**Calculated heat capacity at 300 K and mean nearest-neighbour distance of crystals that contain copper**

The following table holds the heat capacity at 300 K and mean nearest-neighbour distance of 8 crystals that contain copper. All values come from calculations with PET-OMAD-S in UPET.

<table>
<tr><th>crystal</th><th>structure</th><th>isobaric heat capacity at 300 K (J/(K·mol of atoms))</th><th>mean nearest-neighbour distance (Å)</th></tr>
<tr><td>ScGa2Cu3O6</td><td>C2/m</td><td>19.74</td><td>1.8821</td></tr>
<tr><td>GaIn2Cu3O6</td><td>C2/m</td><td>20.06</td><td>1.9017</td></tr>
<tr><td>AlCoCu2</td><td>P4/mmm</td><td>23.15</td><td>2.4712</td></tr>
<tr><td>NiCu2</td><td>Immm</td><td>23.85</td><td>2.4801</td></tr>
<tr><td>TiGaCu2</td><td>Heusler</td><td>24.34</td><td>2.5719</td></tr>
<tr><td>KCu2Se2</td><td>I4/mmm</td><td>25.11</td><td>2.6204</td></tr>
<tr><td>CuPt3</td><td>Cu3Au type</td><td>24.47</td><td>2.7151</td></tr>
<tr><td>Al3Cu</td><td>Cu3Au type</td><td>23.25</td><td>2.7501</td></tr>
</table>

The mean nearest-neighbour distance and the heat capacity at 300 K tend to move together: where the mean nearest-neighbour distance is larger, the heat capacity at 300 K is usually higher too. A comparison of Al3Cu and TiGaCu2 runs against this tendency. Al3Cu has the larger mean nearest-neighbour distance of the two (2.7501 Å against 2.5719 Å), while its heat capacity at 300 K (23.25 J/(K·mol of atoms)) is lower than that of TiGaCu2 (24.34 J/(K·mol of atoms)). The mean nearest-neighbour distance spans from 1.8821 Å for ScGa2Cu3O6 to 2.7501 Å for Al3Cu.